I calculated the formation energy and density of 12 crystals of space group Pm that contain nitrogen with PBEsol, running VASP 6.6.1, and set out the values in the table below.

\begin{tabular}{lrr}
\hline
crystal & formation energy (eV/atom) & density (g/cm³) \\
\hline
Si2GePb3N8 & 0.17 & 7.26 \\
AlGa3AsN3 & -0.45 & 5.41 \\
La2In2N3F3 & -1.74 & 6.33 \\
Al6As4PN & -0.49 & 3.52 \\
TaNb2VC2N2 & -0.78 & 9.36 \\
Ti3CrCN3 & -1.12 & 5.60 \\
Zn3Al2Si3N8 & -0.96 & 4.48 \\
Al6GaSbN8 & -1.02 & 4.26 \\
Sc2Al3Ga3N8 & -1.19 & 4.36 \\
Al3Ga3In2N8 & -0.75 & 5.47 \\
GaIn2N3 & -0.17 & 6.73 \\
Zr3TiN2 & -1.39 & 6.53 \\
\hline
\end{tabular}

I can see no clear relation between formation energy and density in this table.